## Computed formation energy and minimum direct gap of crystals of space group P4/mmm

The formation energy and minimum direct gap in the following table are calculated values. They were obtained with PBE+D3(BJ) in GPAW for 10 crystals of space group P4/mmm.

```
crystal     formation energy (eV/atom)  minimum direct gap (eV)
Rb5PBr2                         -0.918                      0.6
Rb5PCl2                         -1.005                      0.5
K3HI2                           -1.135                      3.6
Rb3HI2                          -1.137                      3.3
Na2CaH2Cl2                      -1.176                      2.7
K2SrH2Br2                       -1.223                      3.0
K2CaH2Br2                       -1.259                      3.6
K2CaH2Cl2                       -1.351                      3.5
Rb2CaH2Cl2                      -1.355                      3.7
Cs2CaH2Cl2                      -1.364                      3.9
```

If you compare the minimum direct gap and the formation energy column, you will see that a larger minimum direct gap mostly goes with a lower formation energy. One exception is K3HI2, whose minimum direct gap of 3.6 eV is larger than the 3.0 eV of K2SrH2Br2, whilst its formation energy, -1.135 eV/atom, is higher than -1.223 eV/atom. Of all crystals in the table, Rb5PBr2 has the highest formation energy (-0.918 eV/atom), and Cs2CaH2Cl2 has the lowest formation energy (-1.364 eV/atom).